**Crystals of two elements and their minimum optical phonon frequency, elastic constant C44 and Grüneisen parameter**

The table lists the minimum optical phonon frequency, elastic constant C44 and Grüneisen parameter of 11 crystals of two elements. All values were calculated with PBEsol in VASP 6.6.1.

\begin{tabular}{lrrrr}
\hline
crystal & structure & min. optical phonon at Γ (cm⁻¹) & C44 (GPa) & Grüneisen parameter at 300 K \\
\hline
TaP & WC type & 347 & 215.44 & 1.36 \\
TiIr3 & Cu3Au type & 133 & 254.54 & 2.27 \\
ScH2 & fluorite & 1024 & 82.63 & 0.99 \\
Hg2Pt & P4/mmm & 52 & 34.64 & 1.63 \\
HgS & wurtzite & 25 & 13.20 & 0.35 \\
Si7Ge & R3m & 77 & 54.89 & 0.49 \\
TaRu3 & Cu3Au type & 126 & 189.22 & 2.41 \\
MgTe & R3m & 33 & 9.92 & 0.39 \\
BaSi2 & P4\_332 & 55 & 46.05 & 1.27 \\
LuPt3 & Cu3Au type & 122 & 119.25 & 2.31 \\
PdS & P4\_2/mmc & 111 & 12.71 & 0.60 \\
\hline
\end{tabular}

The elastic constant C44 and the Grüneisen parameter tend to go together. A higher elastic constant C44 mostly comes with a larger Grüneisen parameter. One exception is ScH2 against Hg2Pt. ScH2 has the higher elastic constant C44 (82.63 GPa against 34.64 GPa). Yet its Grüneisen parameter is smaller: 0.99 against 1.63. The largest Grüneisen parameter in the table is that of TaRu3. The smallest is that of HgS.